The elastic constant C12, Poisson's ratio and Young's modulus of 11 crystals of four elements are listed below. They were computed with LAMMPS, using EAM. The mean atomic mass depends only on the formula, not on the calculations. A calculated crystal is not necessarily one that can be made. These calculations do not decide this. Some of the crystals here are known only on paper.

| crystal | C12 (GPa) | mean atomic mass (u) | Poisson's ratio | Young's modulus (GPa) |
|---|---|---|---|---|
| Al7Co2Ni2Cu4 (P3m1) | 106.9 | 45.2 | 0.393 | 64 |
| AlNiCuPt (F-43m) | 146.8 | 86.1 | 0.405 | 86 |
| TiTaAlMo (F-43m) | 121.2 | 87.9 | 0.361 | 113 |
| FeCoNiPd (P4mm) | 159.4 | 70.0 | 0.371 | 129 |
| Co2NiCu4Pt (P4mm) | 67.4 | 78.2 | 0.324 | 145 |
| Fe2CoNi4Pd (P4/mmm) | 70.5 | 64.0 | 0.332 | 153 |
| CoNi4Cu2Pt (P3m1) | 138.1 | 77.0 | 0.328 | 157 |
| Co3NiCu5Pt (P4mm) | 74.3 | 74.8 | 0.327 | 158 |
| CoNiPdPt (P4mm) | 128.4 | 104.8 | 0.360 | 164 |
| TaAlWMo (F-43m) | 171.8 | 121.9 | 0.351 | 184 |
| TiNiWMo (F-43m) | 156.8 | 96.6 | 0.326 | 199 |

The Young's modulus of TiNiWMo is 199 GPa, the highest in the table. The Young's modulus of Al7Co2Ni2Cu4 is 64 GPa, the lowest. Crystals with a higher Young's modulus mostly have a lower Poisson's ratio. There are exceptions. Compare TaAlWMo with Co2NiCu4Pt. The Young's modulus is higher for TaAlWMo (184 GPa) than for Co2NiCu4Pt (145 GPa). Still, the Poisson's ratio of TaAlWMo is higher, at 0.351 against 0.324.